The table lists the maximum zone-centre phonon frequency without LO shift, density, minimum optical phonon frequency and minimum direct gap of 12 crystals of space group P3m1 that contain nitrogen. We calculate all values with PBEsol in the unnamed plane-wave code.

| crystal | max. phonon at Γ, no LO shift (cm⁻¹) | density (g/cm³) | min. optical phonon at Γ (cm⁻¹) | minimum direct gap (eV) |
|---|---|---|---|---|
| AlB2N3 | 1221 | 3.4 | 122.96 | 4.71 |
| Al2BN3 | 1161 | 3.3 | 120.54 | 4.45 |
| MgZrN2 | 663 | 4.7 | 153.20 | 2.93 |
| ScAlBN3 | 1037 | 3.4 | -37.14 | 2.68 |
| HfZnN2 | 696 | 9.5 | 87.73 | 2.47 |
| Ga3AlN4 | 756 | 5.4 | 106.46 | 2.28 |
| ScGa5N6 | 721 | 5.6 | 58.80 | 2.02 |
| MgSiN2 | 1039 | 3.1 | 202.60 | 1.57 |
| YGaInN3 | 588 | 7.2 | 79.18 | 1.41 |
| Al2GaInN4 | 781 | 5.1 | 82.16 | 1.11 |
| Y3ScIn4B4N12 | 1088 | 5.5 | 65.67 | 0.35 |
| ScIn5N6 | 626 | 6.4 | 47.56 | 0.29 |

A higher maximum zone-centre phonon frequency without LO shift mostly goes with a lower density in this set. The trend does not hold for Y3ScIn4B4N12 and MgZrN2. Although the maximum zone-centre phonon frequency without LO shift of Y3ScIn4B4N12 is higher (1088 cm⁻¹ against 663 cm⁻¹), its density is higher (5.5 g/cm³ against 4.7 g/cm³). We split the table into the 4 crystals that contain boron and the others. Their mean density is 3.9 g/cm³ and 5.9 g/cm³, respectively. Of all entries, HfZnN2 shows the highest density, at 9.5 g/cm³, while MgSiN2 shows the lowest density, at 3.1 g/cm³. A minus sign in front of a frequency marks it as imaginary. Such a mode means that the crystal is unstable in the structure listed.